Table of transverse speed of sound and volume per atom for crystals with the fluorite structure

This table contains calculated transverse speed of sound and volume per atom for 17 crystals with the fluorite structure. Method: PET-MAD-S 1.6. Program: UPET.

```
crystal  transverse speed of sound (km/s)  volume per atom (Å³)
MoH2                                 3.83                   7.1
SnH2                                 1.47                  12.7
SnF2                                 2.02                  16.3
AuGe2                                1.30                  20.5
LuH2                                 3.05                  10.3
BiO2                                 2.70                  13.6
BaI2                                 1.20                  47.6
SbO2                                 3.54                  12.2
BaCl2                                1.89                  32.9
HfO2                                 3.29                  10.8
BaBr2                                1.54                  38.4
YH2                                  3.33                  11.8
ZrO2                                 4.62                  10.9
BaF2                                 2.40                  19.8
NiSi2                                4.17                  12.9
PtPb2                                1.35                  25.8
LaH2                                 2.66                  15.2
```

Across the table, the volume per atom ranges from 7.1 Å³ for MoH2 to 47.6 Å³ for BaI2. A higher transverse speed of sound mostly goes with a smaller volume per atom in this set.

The tendency does not hold in every case. Compare NiSi2 and LuH2: the former has the higher transverse speed of sound (4.17 km/s against 3.05 km/s), but its volume per atom is larger (12.9 Å³ against 10.3 Å³). Mean volume per atom: 34.7 Å³ for the 4 crystals that contain barium, 13.9 Å³ for the rest. Replacing one element by the next member of its group raises the volume per atom at every step: BaF2 19.8 Å³, BaCl2 32.9 Å³, BaBr2 38.4 Å³, BaI2 47.6 Å³.